Calculation of lattice parameter a and longitudinal speed of sound for crystals of space group P3m1 that contain sulfur

Calculations were carried out with SevenNet at the SevenNet-l3i5 level for 13 crystals of space group P3m1 that contain sulfur. The lattice parameter a and longitudinal speed of sound obtained are listed below.

<table>
<tr><th>crystal</th><th>a (Å)</th><th>longitudinal speed of sound (km/s)</th></tr>
<tr><td>Zn6TeS5</td><td>3.928</td><td>4.606</td></tr>
<tr><td>LaLuSO2</td><td>3.957</td><td>3.455</td></tr>
<tr><td>Mg2Zn2SeS3</td><td>3.993</td><td>5.106</td></tr>
<tr><td>Mn4SeS3</td><td>4.037</td><td>4.898</td></tr>
<tr><td>Zn2Hg2SeS3</td><td>4.076</td><td>3.515</td></tr>
<tr><td>Zn2CdHg3S6</td><td>4.098</td><td>3.614</td></tr>
<tr><td>Mg2Hg2SeS3</td><td>4.189</td><td>3.733</td></tr>
<tr><td>Cd4SeS3</td><td>4.248</td><td>3.869</td></tr>
<tr><td>Hg4SeS3</td><td>4.293</td><td>2.972</td></tr>
<tr><td>Hg3SeS2</td><td>4.309</td><td>2.961</td></tr>
<tr><td>Pb3TeSeS</td><td>4.423</td><td>3.061</td></tr>
<tr><td>CdHgTeS</td><td>4.471</td><td>2.861</td></tr>
<tr><td>Cd4Te2SeS</td><td>4.491</td><td>3.224</td></tr>
</table>

- The highest longitudinal speed of sound in the table is found for Mg2Zn2SeS3 (5.106 km/s), and the lowest for CdHgTeS (2.861 km/s).
- A larger lattice parameter a is, in most cases, accompanied by a lower longitudinal speed of sound.
- Not every pair fits. For Cd4SeS3 the lattice parameter a is 4.248 Å and the longitudinal speed of sound is 3.869 km/s. For LaLuSO2 they are 3.957 Å and 3.455 km/s. The longitudinal speed of sound of Cd4SeS3 is higher, although its lattice parameter a is larger.
- A further exception is observed for Cd4Te2SeS and Hg3SeS2: the lattice parameter a of Cd4Te2SeS is larger (4.491 Å against 4.309 Å), but its longitudinal speed of sound is higher than that of Hg3SeS2 (3.224 km/s against 2.961 km/s).
- For the 4 entries that contain zinc, the longitudinal speed of sound averages 4.210 km/s. The remaining entries average 3.448 km/s.

Calculations of this kind do not establish that every crystal listed can be made. Some of them exist only on paper.